This table collects calculated band gap and effective electron mass for 6 crystals that contain oxygen. The method throughout is vdW-DF2, and the program is SIESTA. Before these calculations, the structures had been relaxed with another method, PBE+D3(BJ). The mean atomic mass is given from the formula of each crystal. No calculation of the structure enters it.

| crystal | band gap (eV) | electron mass (mₑ) | mean atomic mass (u) |
|---|---|---|---|
| Bi4BrCl3O4 (Amm2) | 2.456 | 0.39 | 90.5 |
| LiBiO2 (P4mm) | 1.615 | 0.51 | 62.0 |
| WMoO4 (P-6m2) | 0.433 | 0.68 | 57.3 |
| AgSbH4O4 (P2/m) | 0.936 | 0.62 | 29.8 |
| YAgH4O4 (P2/m) | 1.712 | 0.43 | 26.5 |
| AgAsH4O4 (P2/m) | 0.970 | 0.69 | 25.1 |

- Of the crystals listed, AgAsH4O4 has the largest effective electron mass, at 0.69 mₑ, and Bi4BrCl3O4 has the smallest effective electron mass, at 0.39 mₑ.
- The band gap and the effective electron mass tend to run in opposite directions here. Where the band gap is larger, the effective electron mass is mostly smaller.
- One exception is AgAsH4O4. Its band gap is larger than that of WMoO4 (0.970 eV against 0.433 eV), yet its effective electron mass is larger (0.69 mₑ against 0.68 mₑ).